Calculated density, net spin moment per atom and mean nearest-neighbour distance of crystals of three elements

For 11 crystals of three elements we calculated the density, net spin moment per atom and mean nearest-neighbour distance with PBEsol, using VASP 6.6.1, and collected the results in the table below. The column with the mean atomic mass was not calculated. It is simply worked out from the chemical formula.

<table>
<tr><th>crystal</th><th>structure</th><th>density (g/cm³)</th><th>net moment per atom (μB)</th><th>mean atomic mass (u)</th><th>mean nearest-neighbour distance (Å)</th></tr>
<tr><td>CrAgO2</td><td>C2/m</td><td>6.91</td><td>0.00</td><td>48.0</td><td>2.0031</td></tr>
<tr><td>Co3NiSi2</td><td>Amm2</td><td>7.74</td><td>0.19</td><td>48.6</td><td>2.2711</td></tr>
<tr><td>Co3Cu3O8</td><td>R-3m</td><td>6.16</td><td>0.25</td><td>35.4</td><td>1.8642</td></tr>
<tr><td>V3MoO8</td><td>Immm</td><td>5.21</td><td>0.34</td><td>31.4</td><td>1.9214</td></tr>
<tr><td>Mg2Mn3O8</td><td>C2/m</td><td>4.36</td><td>0.69</td><td>26.3</td><td>1.8980</td></tr>
<tr><td>Mn2AlB</td><td>Pmn2_1</td><td>5.68</td><td>0.85</td><td>36.9</td><td>2.0914</td></tr>
<tr><td>Co3Au3Ru2</td><td>P4mm</td><td>14.59</td><td>0.91</td><td>121.2</td><td>2.5564</td></tr>
<tr><td>AlFe2Ir</td><td>P4/mmm</td><td>11.14</td><td>1.00</td><td>82.7</td><td>2.5534</td></tr>
<tr><td>Mn3Cu5Ag2</td><td>P4/mmm</td><td>8.83</td><td>1.09</td><td>69.8</td><td>2.5720</td></tr>
<tr><td>NdCdPd</td><td>P-62m</td><td>9.03</td><td>1.22</td><td>121.0</td><td>2.8918</td></tr>
<tr><td>Fe4Co5Pt</td><td>Cmmm</td><td>10.31</td><td>1.93</td><td>71.3</td><td>2.3941</td></tr>
</table>

Across the table, a larger mean nearest-neighbour distance tends to go with a higher mean atomic mass. Mn3Cu5Ag2 and AlFe2Ir are an example where the tendency fails: the mean nearest-neighbour distance of Mn3Cu5Ag2 is larger (2.5720 Å against 2.5534 Å), and still its mean atomic mass, 69.8 u, is lower than the 82.7 u found for AlFe2Ir. The mean nearest-neighbour distance ranges from 1.8642 Å for Co3Cu3O8 to 2.8918 Å for NdCdPd.